In this example we look at 6 films with (10-10) faces. For each of them the table gives the electron affinity, band gap and ionisation energy, all calculated with MS2 using VASP. It is important to know that the atomic positions and cell shapes came from an earlier relaxation with PBEsol.

```
crystal,crystal structure,film,electron affinity (eV),band gap (eV),ionisation energy (eV)
SiC(10-10),P6_3mc,"8.0 Å, H-capped",2.203,3.12,5.32
Cd3Se2S(10-10),–,"11 Å, S at the surface",4.404,1.59,5.99
CdSe(10-10),–,"11 Å, Se at the surface",4.370,1.45,5.82
AlSb(10-10),wurtzite,11.3 Å,3.816,1.28,5.09
Cd3TeSe2(10-10),–,"11 Å, Te at the surface",4.192,1.00,5.19
ScAlN2(10-10),R-3m,5.3 Å,4.013,0.46,4.48
```

Reading down the column, we find that the ionisation energy is highest for Cd3Se2S(10-10), at 5.99 eV, and lowest for ScAlN2(10-10), at 4.48 eV. As a rule of thumb for this table, a higher ionisation energy mostly comes with a larger band gap, even if not every pair of crystals follows it. An exception can be found in Cd3Se2S(10-10) and SiC(10-10). With 5.99 eV, Cd3Se2S(10-10) has a higher ionisation energy than SiC(10-10) with 5.32 eV, yet its band gap (1.59 eV) is smaller than the band gap of SiC(10-10) (3.12 eV). The mean ionisation energy is 5.67 eV for the 3 crystals that contain selenium and 4.96 eV for the crystals that remain.